Ionisation energy, band gap and electron affinity calculated for single layers

Here we turn to 6 single layers, whose ionisation energy, band gap and electron affinity were calculated with RPBE+D3. All calculations were made in PySCF, and the table below sets out the results. Before these calculations were made, the structures were relaxed with PBE+D3(BJ), a different method.

```
crystal,ionisation energy (eV),band gap (eV),electron affinity (eV)
SnS2,6.966,1.6,5.3
Bi2TeSe2,5.908,1.2,4.7
BiSbTe2Se,5.057,0.8,4.2
BiSbTe3,5.052,0.9,4.1
BiSb3Te6,4.971,0.9,4.1
Bi2Te3,4.549,1.0,3.6
```

On the whole, the ionisation energy is higher where the electron affinity is larger. This is a tendency, not a strict law. The electron affinity spans a range from 3.6 eV for Bi2Te3 up to 5.3 eV for SnS2.